Point defects in crystals that contain oxygen: defect formation energy and maximum atomic spin moment

The data set covers 8 point defects in crystals that contain oxygen. Their defect formation energy and maximum atomic spin moment are computed values, from PBE calculations run in SIESTA.

```
crystal    crystal structure                                      defect  defect formation energy (eV)  max. spin moment of an atom (μB)
MgZnO2                  R-3m                Zn vacancy, cell of 27 atoms                          5.46                              0.16
CsNaH2O2                  Pm                Na vacancy, cell of 47 atoms                          3.05                              0.26
Sr2TaAlO6              Fm-3m         Sr-on-Ta antisite, cell of 40 atoms                         10.85                              0.30
La3YO6                  P3m1  La vacancy (site 1 of 3), cell of 29 atoms                         12.51                              0.33
GaInO3                   R-3                Ga vacancy, cell of 39 atoms                          9.23                              0.50
Hf2GeSnO8               Cmm2  Hf vacancy (site 2 of 2), cell of 23 atoms                         15.92                              0.75
MgCdSn2O6                 Cm  Sn vacancy (site 2 of 2), cell of 29 atoms                         10.04                              0.84
LuScTa2O8                 C2  Ta vacancy (site 1 of 2), cell of 23 atoms                         16.15                              1.05
```

At 1.05 μB, the maximum atomic spin moment of the Ta vacancy in LuScTa2O8 is the largest in the table, whereas that of the Zn vacancy in MgZnO2, at 0.16 μB, is the smallest. Crystals with a higher defect formation energy generally also have a larger maximum atomic spin moment, although the pattern is not without exceptions. The trend does not hold for the Sr-on-Ta antisite in Sr2TaAlO6 and the Ga vacancy in GaInO3. Although the Sr-on-Ta antisite in Sr2TaAlO6 has the higher defect formation energy of the two (10.85 eV versus 9.23 eV), its maximum atomic spin moment of 0.30 μB is smaller than that of the Ga vacancy in GaInO3 (0.50 μB). The La vacancy in La3YO6 is a further exception: its defect formation energy of 12.51 eV is higher than the 10.04 eV of the Sn vacancy in MgCdSn2O6, yet its maximum atomic spin moment of 0.33 μB is smaller than that of the Sn vacancy in MgCdSn2O6 (0.84 μB). All defects are neutral, and their energies refer to atoms exchanged with the pure elements.